## Computed maximum atomic spin moment, density of states near the Fermi level and degree of spin polarisation near the Fermi level for a set of crystals that contain oxygen

Calculations with LDA in Quantum ESPRESSO supply the maximum atomic spin moment, density of states near the Fermi level and degree of spin polarisation near the Fermi level of the 8 crystals that contain oxygen shown below. These calculations start from structures that had been relaxed with PBEsol.

```
crystal            max. spin moment of an atom (μB)  DOS within 0.2 eV of the Fermi level (states/eV per atom)  degree of spin polarisation (%)
BaTi3O6 (P4/mmm)                              0.924                                                        0.6                            69.29
La2AlRuO6 (Fm-3m)                             0.200                                                        0.4                            11.77
MgCuO2 (P3m1)                                 0.159                                                        0.7                             9.17
CdCoO2 (P3m1)                                 2.400                                                        0.9                            87.92
MnCdO2 (P3m1)                                 3.724                                                        0.1                            66.03
TiCrO3 (R-3)                                  1.995                                                        0.4                            19.53
TiFeO3 (R3c)                                  3.339                                                        0.4                            99.43
Fe3SbO6 (R3)                                  3.288                                                        0.7                            21.78
```

Of the crystals in the table, MnCdO2 has the largest maximum atomic spin moment, at 3.724 μB, and MgCuO2 the smallest, at 0.159 μB. Taken as a whole, the table shows a larger maximum atomic spin moment for crystals whose degree of spin polarisation near the Fermi level is higher. An exception is found in BaTi3O6 and Fe3SbO6. The degree of spin polarisation near the Fermi level of BaTi3O6 is higher (69.29 % against 21.78 %), but its maximum atomic spin moment, at 0.924 μB, is smaller than that of Fe3SbO6, at 3.288 μB.